The table lists 11 gallium vacancies together with their outward shift of the neighbours and maximum shift of a host atom, calculated with PBEsol in VASP.

| crystal | crystal structure | defect | mean outward shift of neighbours (Å) | max. shift of a host atom (Å) |
|---|---|---|---|---|
| MgZnGa4O8 | F-43m | Ga vacancy, cell of 27 atoms | 0.19 | 0.2 |
| AlGa2InO6 | Cm | Ga vacancy (4-fold site), cell of 29 atoms | 0.02 | 0.3 |
| Ga2AsP | P-4m2 | Ga vacancy, cell of 31 atoms | -0.26 | 0.4 |
| AlGa4Sb5 | R3m | Ga vacancy (site 3 of 4), cell of 29 atoms | -0.34 | 0.4 |
| GaBSbN | P3m1 | Ga vacancy, cell of 35 atoms | 0.41 | 0.4 |
| GaIn2P3 | P3m1 | Ga vacancy, +0.5% biaxial strain in the (0001) plane, cell of 23 atoms | -0.15 | 0.5 |
| GaIn3P4 | R3m | Ga vacancy, cell of 31 atoms | -0.12 | 0.5 |
| Sc2GaN3 | P3m1 | Ga vacancy (site 1 of 2), cell of 35 atoms | 0.53 | 0.6 |
| Ga3In4Sb3As4 | Cm | Ga vacancy (site 2 of 3), cell of 27 atoms | -0.30 | 0.6 |
| Al3Ga2InP6 | Cm | Ga vacancy (site 2 of 2), cell of 23 atoms | 0.25 | 0.9 |
| Ga5Sb2As2P | R3m | Ga vacancy (site 2 of 5), cell of 29 atoms | -0.49 | 2.0 |

A relation between the outward shift of the neighbours and the maximum shift of a host atom is not apparent from these data. Of all crystals listed, the Ga vacancy in Ga5Sb2As2P has the largest maximum shift of a host atom (2.0 Å) and the Ga vacancy in MgZnGa4O8 the smallest (0.2 Å). Of the crystals listed, 3 contain arsenic. Their mean maximum shift of a host atom is 1.0 Å, while that of the others is 0.5 Å.